## On the degree of spin polarisation near the Fermi level and density of states near the Fermi level of crystals that contain iridium

Calculations with PBE in Quantum ESPRESSO yield the degree of spin polarisation near the Fermi level and density of states near the Fermi level of 13 crystals that contain iridium, which the table collects. The column of mean atomic mass follows from the chemical formula and was not calculated.

| crystal | mean atomic mass (u) | degree of spin polarisation (%) | DOS within 0.2 eV of the Fermi level (states/eV per atom) |
|---|---|---|---|
| Ba2LaIrO6 (R-3) | 70 | 96.7 | 0.4 |
| IrSnO4 (Cmmm) | 62 | 11.5 | 0.4 |
| Ag3Ir (Pnnm) | 129 | 9.5 | 0.5 |
| Zr2VIr3Si3 (Amm2) | 99 | 8.5 | 0.5 |
| CrCoIrPb (F-43m) | 128 | 87.0 | 0.7 |
| Al5Co3Ir2 (P-6m2) | 70 | 5.3 | 1.0 |
| NiCuIr (P3m1) | 105 | 18.5 | 1.2 |
| Mn6CoIrN2 (Fm-3m) | 61 | 5.6 | 1.2 |
| Co3Ir (R-3m) | 92 | 44.2 | 1.2 |
| Co3Ir2 (Immm) | 112 | 28.5 | 1.3 |
| Ni2CuIr (Pmmm) | 93 | 10.8 | 1.4 |
| CoIr (NiAs type) | 126 | 18.0 | 1.4 |
| Ni3Ir (R-3m) | 92 | 42.2 | 1.8 |

No tendency connects the density of states near the Fermi level with the mean atomic mass among these crystals. A mean density of states near the Fermi level of 1.5 states/eV per atom is found for the 3 crystals that contain nickel, compared with 0.9 states/eV per atom for the rest.

Calculations of this kind do not show whether all of these crystals can be made, and some of them exist only on paper.